Maximum atomic spin moments of crystals that contain germanium

This section reports the maximum atomic spin moments of 11 crystals that contain germanium. The values were computed at the revPBE level using SIESTA. The structures were not relaxed at the level used here. They were relaxed beforehand with PBE. The column of mean atomic masses is derived from the formula, not from the calculations. Calculations of this kind do not show whether all of these crystals can be made. Some of them exist only on paper.

| crystal | structure | max. spin moment of an atom (μB) | mean atomic mass (u) |
|---|---|---|---|
| Co3PtSiGe | Pm | 0.968 | 79 |
| Co3IrSiGe | Pm | 1.019 | 78 |
| Co3PdSiGe | Pm | 0.923 | 64 |
| FeNiGe | P6_3/mmc | 2.450 | 62 |
| MnFeNi2Ge2 | P-3m1 | 3.143 | 62 |
| MnNiGe | P6_3/mmc | 2.981 | 62 |
| Co3NiSiGe | Pm | 0.801 | 56 |
| MnGeO4 | Cmmm | 2.733 | 32 |
| CrGeO4 | Cmmm | 2.076 | 31 |
| VGeO4 | Cmmm | 0.994 | 31 |
| Ti2VGeO8 | Cmm2 | 0.884 | 29 |

In this table, the mean atomic mass and the maximum atomic spin moment show no clear relation. Down the group, the maximum atomic spin moment rises at each step: Co3NiSiGe 0.801 μB, Co3PdSiGe 0.923 μB, Co3PtSiGe 0.968 μB.

The mean maximum atomic spin moment is 2.952 μB for the 3 crystals that contain manganese. It is 1.264 μB for all other crystals in the table. The maximum atomic spin moment ranges from 0.801 μB for Co3NiSiGe to 3.143 μB for MnFeNi2Ge2.